How crystals of space group R-3m compare: band gaps

We calculated the band gaps of 15 crystals of space group R-3m. The method was HSEsol, and the program was the unnamed code. The results fill the table below. The crystal structures were relaxed beforehand with a different method, PBE. One column needs no calculation. The mean atomic mass comes straight from the formula.

| crystal | mean atomic mass (u) | band gap (eV) |
|---|---|---|
| Mn2HN | 31.22 | 0.000 |
| CsS2O6 | 32.56 | 1.776 |
| ScGaN2 | 35.67 | 1.889 |
| Al3In2N5 | 38.06 | 3.268 |
| Sc3In2N5 | 43.45 | 2.279 |
| SiGe | 50.36 | 0.926 |
| Mn2BrN | 50.95 | 0.000 |
| LaY4N5 | 56.46 | 0.911 |
| Y3In2N5 | 56.64 | 2.455 |
| RbKCd2O3 | 56.77 | 0.831 |
| BaSrO2 | 64.24 | 3.948 |
| Ni3Sn2S2 | 68.23 | 0.000 |
| GdTaP2Cl2 | 78.51 | 0.000 |
| CuAg3Br4 | 88.35 | 1.553 |
| Pb2SeS | 131.36 | 0.801 |

Y3In2N5 and RbKCd2O3 have nearly the same mean atomic mass, 56.64 u and 56.77 u. Their band gap differs clearly, though: 2.455 eV against 0.831 eV. Knowing the mean atomic mass of a crystal in this table tells you little about its band gap. Split the table in two. The 3 crystals that contain indium average 2.667 eV in band gap, the rest 1.053 eV.